The minimum optical phonon frequency and shear modulus given here for 10 crystals that contain phosphorus are computed values. They come from PET-MAD-S 1.6 calculations carried out with UPET. Unlike the other columns, the mean atomic mass is not computed. It is fixed by the composition.

| crystal | structure | min. optical phonon at Γ (cm⁻¹) | shear modulus (GPa) | mean atomic mass (u) |
|---|---|---|---|---|
| RuWP2 | Pmn2_1 | 96 | 83.2 | 86.71 |
| Al2GaAsP2 | I-4m2 | 98 | 45.5 | 43.43 |
| ZnGeAsP | R3m | 73 | 39.8 | 60.98 |
| AlGaSbP | Cm | 54 | 36.9 | 62.36 |
| AlIn4BAs5P | Cm | 39 | 32.8 | 75.22 |
| NaSnP | P6_3mc | 50 | 26.4 | 57.56 |
| In4SbAsP2 | Cm | 43 | 25.1 | 89.74 |
| In5Sb3P2 | Imm2 | 40 | 23.7 | 100.13 |
| Ca6As3P | R-3m | 47 | 19.6 | 49.62 |
| K2Cd2SbP | P3m1 | 22 | 10.7 | 75.96 |

Crystals with a higher minimum optical phonon frequency tend to have a higher shear modulus. The trend is not strict. Ca6As3P and AlIn4BAs5P run against this trend. Ca6As3P has the higher minimum optical phonon frequency (47 cm⁻¹ against 39 cm⁻¹). Yet its shear modulus is lower, at 19.6 GPa against 32.8 GPa.

Of the crystals listed, 4 contain antimony. These have a mean shear modulus of 24.1 GPa, compared with 41.2 GPa for the remainder. Of all crystals listed, RuWP2 has the highest shear modulus (83.2 GPa). K2Cd2SbP has the lowest shear modulus (10.7 GPa).